**Worked example: mean nearest-neighbour distance and shear modulus of crystals that contain tin**

In this example, 17 crystals that contain tin are compared. Their mean nearest-neighbour distance and shear modulus were calculated with WC, using SIESTA 5.4.2. It should be kept in mind that the mean atomic mass follows from the formula and is not a result of the calculations.

```
crystal        structure  mean nearest-neighbour distance (Å)  shear modulus (GPa)  mean atomic mass (u)
GeSn         zinc blende                                 2.67                 30.3                  95.7
LaSn2Pb           P4/mmm                                 3.40                 27.9                 145.9
CuSn4               Ccce                                 2.78                 18.7                 107.7
SiSn         zinc blende                                 2.61                 37.2                  73.4
CoNiAu2Sn4          C2/m                                 2.60                 42.9                 123.3
SiSn3              P-4m2                                 2.69                 26.9                  96.1
Sr3SnO             Pm-3m                                 2.76                 40.9                  79.5
Mg3Sn2As2O2       I4/mmm                                 2.46                 37.5                  54.7
Mg3SnSe4           Pm-3m                                 2.83                 37.2                  63.4
AlCuSn              Ima2                                 2.65                 34.0                  69.7
CuPtSn2            P-3m1                                 2.67                 35.1                 124.0
Ag3Sn         Cu3Au type                                 2.97                 26.9                 110.6
MgSn3Se4           Pm-3m                                 2.95                 30.1                  87.0
SnC          zinc blende                                 2.20                 83.6                  65.4
PtSn2           fluorite                                 2.82                 24.0                 144.2
LiPdSn2          Heusler                                 2.91                 13.7                  87.7
SnPb3Te4           Pm-3m                                 3.22                 28.8                 156.3
```

Of all crystals in the table, SnC has the highest shear modulus, 83.6 GPa, while LiPdSn2 has the lowest shear modulus, 13.7 GPa. A higher shear modulus mostly goes with a smaller mean nearest-neighbour distance in this table, but not in every case. An exception to this tendency is formed by SnPb3Te4 and CuSn4. The shear modulus of SnPb3Te4 is higher (28.8 GPa against 18.7 GPa), yet its mean nearest-neighbour distance (3.22 Å) is larger than that of CuSn4 (2.78 Å).